Here we present volume per atom, density and formation energy for 7 crystals of three elements, all calculated with PBE in VASP 6.6.1.

| crystal | volume per atom (Å³) | density (g/cm³) | formation energy (eV/atom) |
|---|---|---|---|
| SrSbBr (Fmmm) | 34.5 | 4.64 | -1.187 |
| Ag2ICl (R-3m) | 25.6 | 6.13 | -0.347 |
| MgReAs2 (R3m) | 24.3 | 6.16 | 0.317 |
| MnZnS2 (P-3m1) | 17.2 | 4.46 | -0.486 |
| Al2B3P5 (R3m) | 15.2 | 2.64 | -0.225 |
| IrMoO5 (Amm2) | 13.3 | 6.57 | -1.303 |
| CoNi3Si8 (R-3m) | 13.2 | 4.82 | -0.400 |

The volume per atom is largest for SrSbBr (34.5 Å³) and smallest for CoNi3Si8 (13.2 Å³). We find no clear connection between the formation energy and the volume per atom in this set. The densities here may be slightly too low, since PBE usually gives volumes slightly larger than measured.